## Computed maximum atomic spin moment, defect formation energy and density of states near the Fermi level: point defects in crystals that contain cobalt

In the table, 12 point defects in crystals that contain cobalt are given with their maximum atomic spin moment, defect formation energy and density of states near the Fermi level, which were obtained from LDA calculations in VASP.

| crystal | crystal structure | defect | max. spin moment of an atom (μB) | defect formation energy (eV) | DOS within 0.4 eV of the Fermi level (states/eV per atom) |
|---|---|---|---|---|---|
| MnCoNi3Pt3 | P-4m2 | Pt-on-Co antisite, cell of 32 atoms | 2.82 | 0.20 | 1.37 |
| Fe3CoNiPt | P3m1 | Ni vacancy, cell of 35 atoms | 2.58 | 1.34 | 1.11 |
| Fe3Co2Ni | P4/mmm | Fe-on-Co antisite, cell of 24 atoms | 2.54 | -0.04 | 1.19 |
| Fe2Co3Ni3 | P-4m2 | O interstitial, cell of 33 atoms | 2.50 | -0.49 | 1.11 |
| Sr2FeCoO6 | Fm-3m | Fe-on-Co antisite, cell of 40 atoms | 2.49 | -1.38 | 0.37 |
| MnFeCoSi | F-43m | Mn-on-Co antisite, cell of 32 atoms | 2.21 | 0.04 | 1.09 |
| CoO | R-3m | Co vacancy, cell of 27 atoms | 2.14 | -2.48 | 0.89 |
| Co | fcc | Co vacancy, cell of 26 atoms | 1.60 | 2.12 | 1.32 |
| Fe3CoB2 | Fmm2 | Fe-on-Co antisite, +1.6% biaxial strain in the (010) plane, cell of 24 atoms | 1.59 | -0.08 | 1.00 |
| CoNiCu | P3m1 | Cu-on-Co antisite, cell of 27 atoms | 1.45 | 0.06 | 1.07 |
| CoIrRu | P3m1 | Ir vacancy, cell of 26 atoms | 0.94 | 2.49 | 1.36 |
| NbAlCo6 | P4/mmm | Al-on-Nb antisite, cell of 32 atoms | 0.62 | 0.39 | 1.43 |

When the crystals are compared by defect formation energy, those with the higher values are mostly found to have a higher density of states near the Fermi level too. This does not hold for every pair. The Cu-on-Co antisite in CoNiCu has a higher defect formation energy than the O interstitial in Fe2Co3Ni3 (0.06 eV against -0.49 eV), but a lower density of states near the Fermi level (1.07 states/eV per atom against 1.11 states/eV per atom).

Likewise, the Ni vacancy in Fe3CoNiPt is found to have a higher defect formation energy than the Pt-on-Co antisite in MnCoNi3Pt3 (1.34 eV and 0.20 eV, respectively), yet a density of states near the Fermi level that is lower (1.11 states/eV per atom and 1.37 states/eV per atom). Of all crystals in the table, the Co vacancy in CoO has the lowest defect formation energy (-2.48 eV) and the Ir vacancy in CoIrRu the highest (2.49 eV). Defect energies are for neutral defects, with atoms exchanged with the pure elements.